Films with (100) faces: calculated surface energy, ionisation energy and band gap

For 9 films with (100) faces, we calculated the surface energy, ionisation energy and band gap with HSE06, using VASP, and the results are collected in the table below.

| crystal | crystal structure | film | surface energy (J/m²) | ionisation energy (eV) | band gap (eV) |
|---|---|---|---|---|---|
| Sr2MgSb2(100) | Cmc2_1 | 4.7 Å | 0.68 | 4.0 | 1.002 |
| Ga2In3P5(100) | I-4m2 | 6.0 Å | 0.77 | 5.6 | 1.063 |
| Ba2HfSe4(100) | I4/mmm | 12.8 Å | 0.39 | 4.9 | 1.404 |
| SrS3(100) | Aea2 | 16.9 Å | 0.28 | 5.0 | 2.216 |
| K2S3(100) | Cmc2_1 | 3.6 Å | 0.26 | 5.3 | 2.721 |
| Mg2SbN3(100) | Cmc2_1 | 15.4 Å | 1.35 | 5.6 | 2.755 |
| Zn2GaNO2(100) | Cmc2_1 | 9.6 Å | 0.83 | 6.3 | 2.897 |
| ZnAlNO(100) | Pca2_1 | 13.7 Å | 1.64 | 6.2 | 3.016 |
| ZnGeO3(100) | Pnma | 10.1 Å | 1.00 | 7.7 | 3.368 |

The values of the surface energy span from 0.26 J/m², found for K2S3(100), to 1.64 J/m², found for ZnAlNO(100). As a rule, though not without exceptions, a higher surface energy goes along with a higher ionisation energy in this set. Compare Sr2MgSb2(100) with K2S3(100). The surface energy is higher for Sr2MgSb2(100) (0.68 J/m² against 0.26 J/m²), but the ionisation energy of Sr2MgSb2(100) is lower (4.0 eV against 5.3 eV).